Table: defect formation energy and density of states near the Fermi level, carbon vacancies in crystals that contain carbon

For each of 9 carbon vacancies in crystals that contain carbon, the defect formation energy and density of states near the Fermi level were calculated with PBE, using GPAW, and are entered in the table.

```
crystal     crystal structure                                                                defect  defect formation energy (eV)  DOS within 0.4 eV of the Fermi level (states/eV per atom)
TaSi3Ge2C2                 Pm                             C vacancy (3-fold site), cell of 31 atoms                           1.6                                                      0.248
Ti8C5                    R-3m                             C vacancy (site 1 of 3), cell of 25 atoms                           0.7                                                      0.635
NbC                    I4/mmm  C vacancy, +1.6% biaxial strain in the (001) plane, cell of 31 atoms                          -1.1                                                      0.387
ZrNbC2                   R-3m                                           C vacancy, cell of 27 atoms                           0.5                                                      0.291
NbSiC2                    R3m                             C vacancy (3-fold site), cell of 27 atoms                           1.4                                                      0.405
Ge7C                    P-43m                                           C vacancy, cell of 31 atoms                          -0.5                                                      0.300
HfNb2VC4                  R3m                   C vacancy (next to 3 Hf and 3 Nb), cell of 31 atoms                           0.9                                                      0.415
HfTa3WC5                  R3m                             C vacancy (site 4 of 5), cell of 29 atoms                          -0.5                                                      0.315
Ta7NbC8                  C2/m                             C vacancy (site 1 of 4), cell of 31 atoms                           0.4                                                      0.342
```

Sorting by defect formation energy does not put the density of states near the Fermi level in any recognisable order. Of all entries, the C vacancy in TaSi3Ge2C2 shows the highest defect formation energy (1.6 eV) and the C vacancy in NbC the lowest (-1.1 eV).

All defects here are neutral, and their energies are for exchange of atoms with the pure elements.